**The band gaps of crystals that contain magnesium**

The following table gives calculated band gaps for 6 crystals that contain magnesium. The calculations used LAK as implemented in VASP. The geometries used here come from an earlier relaxation with PBEsol. The mean atomic mass is determined by the formula and is independent of the calculations.

```
crystal   structure  band gap (eV)  mean atomic mass (u)
MgCrO4     I4_1/amd          2.254                 23.38
Mg2ZnO3      I4/mmm          3.390                 27.00
Mg3Cu3P4      P-43m          0.000                 38.74
NaMgAs       P4/nmm          2.049                 40.74
CaYbMg4       P-6m2          0.000                 51.72
MgNb6In       P-4m2          0.000                 87.07
```

A higher mean atomic mass tends to go with a smaller band gap, although not in every case. Take Mg2ZnO3 and MgCrO4. The mean atomic mass of Mg2ZnO3 is higher, 27.00 u against 23.38 u, but its band gap, 3.390 eV, is larger than that of MgCrO4, 2.254 eV.